Phonon-limited resistivity at 300 K and mean nearest-neighbour distance: results for crystals that contain molybdenum

Below are 11 crystals that contain molybdenum with their phonon-limited resistivity at 300 K and mean nearest-neighbour distance. We computed them with r2SCAN, using the unnamed plane-wave code. Whether every crystal here can be made is not clear from these calculations. Some are hypothetical.

```
crystal    structure  resistivity from phonons at 300 K (μΩ cm)  mean nearest-neighbour distance (Å)
TiAlMo2C2   P6_3/mmc                                      54.70                               2.2314
WMoC2           Pmm2                                      10.75                               2.1917
NbMo2Si6        C222                                      43.69                               2.5440
Nb3Mo           Cmcm                                      14.68                               2.7791
NbVMo2         F-43m                                       6.50                               2.7223
W2MoSi6         Fmmm                                      12.20                               2.5858
Ta2WMoP4        Pmm2                                      32.19                               2.4846
WMoC2          P-6m2                                      10.20                               2.1961
VMo2N3           R32                                      15.58                               2.1240
WMoSi3Ge        P4mm                                      13.51                               2.5932
WMo3N4         P-3m1                                      17.81                               2.1514
```

Sorted by mean nearest-neighbour distance, the crystals show no clear pattern in phonon-limited resistivity at 300 K. Of all crystals here, TiAlMo2C2 has the highest phonon-limited resistivity at 300 K (54.70 μΩ cm) and NbVMo2 the lowest phonon-limited resistivity at 300 K (6.50 μΩ cm).